Table of maximum shift of a host atom and defect formation energy for point defects in crystals that contain molybdenum

Calculated values (PET-OMat-S+D3(BJ), UPET) of the maximum shift of a host atom and defect formation energy for 12 point defects in crystals that contain molybdenum follow.

| crystal | crystal structure | defect | max. shift of a host atom (Å) | defect formation energy (eV) |
|---|---|---|---|---|
| Mo4TeSeS6 | Cm | Se-on-S antisite (site 4 of 6), cell of 24 atoms | 0.0 | 0.431 |
| Mo4Se7S | Pm | Mo interstitial, cell of 25 atoms | 1.0 | 1.807 |
| Mo2TeSeS2 | P3m1 | Te-on-S antisite (site 2 of 2), cell of 24 atoms | 0.1 | 1.221 |
| W3MoSe4S4 | Pm | Se-on-W antisite (site 1 of 3), cell of 24 atoms | 0.2 | 5.051 |
| Mo3TeSeS4 | Cm | Te interstitial, cell of 28 atoms | 1.6 | 4.625 |
| WMoTe2S2 | Pmn2_1 | S vacancy (site 2 of 2), cell of 23 atoms | 0.1 | 2.970 |
| WMoTeS3 | P3m1 | S-on-Te antisite, cell of 24 atoms | 0.0 | -1.528 |
| Mo2Te2SeS | P3m1 | Cu interstitial, cell of 25 atoms | 0.1 | 1.122 |
| WMoSe4 | P-6m2 | W vacancy, cell of 23 atoms | 0.1 | 4.448 |
| WMoTe2Se2 | P3m1 | Li interstitial, cell of 25 atoms | 0.1 | -0.522 |
| WMo3S8 | Imm2 | S interstitial, cell of 25 atoms | 1.0 | 2.515 |
| WMo3Se3S5 | P3m1 | S-on-Se antisite (site 2 of 3), cell of 36 atoms | 0.0 | -0.523 |

The highest defect formation energy in the table belongs to the Se-on-W antisite in W3MoSe4S4 (5.051 eV), the lowest to the S-on-Te antisite in WMoTeS3 (-1.528 eV). On the whole, sorting by maximum shift of a host atom also sorts by defect formation energy, with some departures. The Mo interstitial in Mo4Se7S and the W vacancy in WMoSe4 do not fit. The maximum shift of a host atom is larger for the Mo interstitial in Mo4Se7S (1.0 Å against 0.1 Å), while the defect formation energy of the Mo interstitial in Mo4Se7S is lower (1.807 eV against 4.448 eV).

The energies are for neutral defects, with the pure elements as the source and sink of atoms.